Here we collect 12 films with (010) faces and their mean nearest-neighbour distance and electron affinity. Every value was calculated with PBEsol, using VASP.

| crystal | crystal structure | film | mean nearest-neighbour distance (Å) | electron affinity (eV) |
|---|---|---|---|---|
| Hf2TiO6(010) | – | 8 Å, Ti at the surface | 1.9419 | 2.5 |
| MgSnO2(010) | P2_1/m | 5.3 Å | 2.0135 | 3.1 |
| YSc2N3(010) | Immm | 6.9 Å | 2.2403 | 3.3 |
| MgCd2Te2Se(010) | Cm | 4.5 Å | 2.6141 | 3.4 |
| GaAl3N4(010) | Cm | 4.7 Å | 1.8334 | 3.6 |
| Cu2BrCl(010) | Pmc2_1 | 6.6 Å | 2.2726 | 3.7 |
| CdAs(010) | Pbca | 7.8 Å | 2.5539 | 3.9 |
| Al3GaS6(010) | Cm | 3.6 Å | 2.2102 | 4.0 |
| Ga2AsN(010) | Cm | 16.0 Å | 2.0603 | 4.1 |
| TaAsO(010) | P2_1/c | 5.6 Å | 2.1114 | 4.6 |
| GaIn3As2P2(010) | Cm | 6.2 Å | 2.4723 | 4.7 |
| HfTiO4(010) | Pc | 15.8 Å | 1.9013 | 4.8 |

Sorting by mean nearest-neighbour distance does not bring the electron affinity into any recognisable order. The largest mean nearest-neighbour distance in the table belongs to MgCd2Te2Se(010) (2.6141 Å), the smallest mean nearest-neighbour distance to GaAl3N4(010) (1.8334 Å).